### Films that contain potassium: ionisation energy and minimum direct gap

I ran PBEsol calculations in VASP on 18 films that contain potassium to get their ionisation energy and minimum direct gap. The table gives the results.

\begin{tabular}{lrrrr}
\hline
crystal & crystal structure & film & ionisation energy (eV) & minimum direct gap (eV) \\
\hline
K3Sb(0001) & P6\_3/mmc & 10.7 Å & 2.4 & 0.6 \\
KHgSe(001) & C2/m & 14.5 Å & 3.3 & 1.0 \\
K3Na2Bi5S10(11-20) & – & 10 Å, Na at the surface & 4.8 & 1.1 \\
KZnP(11-20) & P6\_3/mmc & 8.1 Å & 3.8 & 1.4 \\
Cs2RbKS6(010) & Cm & 11.4 Å & 4.5 & 1.5 \\
K2HfSb2S6(10-10) & P-3 & 17.6 Å & 4.2 & 1.6 \\
RbKS3(100) & Cmc2\_1 & 7.4 Å & 4.6 & 1.7 \\
KTlO(010) & C2/m & 3.6 Å & 4.2 & 1.7 \\
KBiS2(11-20) & R-3m & 8.2 Å & 4.5 & 2.1 \\
KNaSe(110) & half-Heusler & 5.2 Å & 3.7 & 2.1 \\
KInS2(110) & I-42d & 7.6 Å & 5.0 & 2.1 \\
K2SeBr2O5(11-20) & – & 12 Å, Se at the surface & 5.9 & 2.4 \\
KC(100) & Immm & 9.3 Å & 3.8 & 3.1 \\
K2SBr2O5(11-20) & – & 12 Å, S at the surface & 6.4 & 3.3 \\
KTcO4(001) & I4\_1/a & 12.6 Å & 7.6 & 3.4 \\
KLaHf2O6(100) & I-42m & 5.7 Å & 5.3 & 3.9 \\
K2Na3Cl5(100) & I4/mmm & 4.2 Å & 6.3 & 4.6 \\
CsKSiF6(110) & F-43m & 12.1 Å & 7.8 & 6.7 \\
\hline
\end{tabular}

Of all entries, CsKSiF6(110) comes out with the largest minimum direct gap (6.7 eV), while K3Sb(0001) has the smallest (0.6 eV). I see the minimum direct gap and the ionisation energy rising together in most cases: a crystal with a larger minimum direct gap usually has a higher ionisation energy. KNaSe(110) does not fit this: its minimum direct gap is larger than that of K3Na2Bi5S10(11-20) (2.1 eV against 1.1 eV), yet its ionisation energy is lower (3.7 eV against 4.8 eV). I see the same kind of exception for KC(100) and RbKS3(100). With 3.1 eV, KC(100) has a larger minimum direct gap than RbKS3(100) with 1.7 eV, but its ionisation energy of 3.8 eV is lower than the 4.6 eV of RbKS3(100).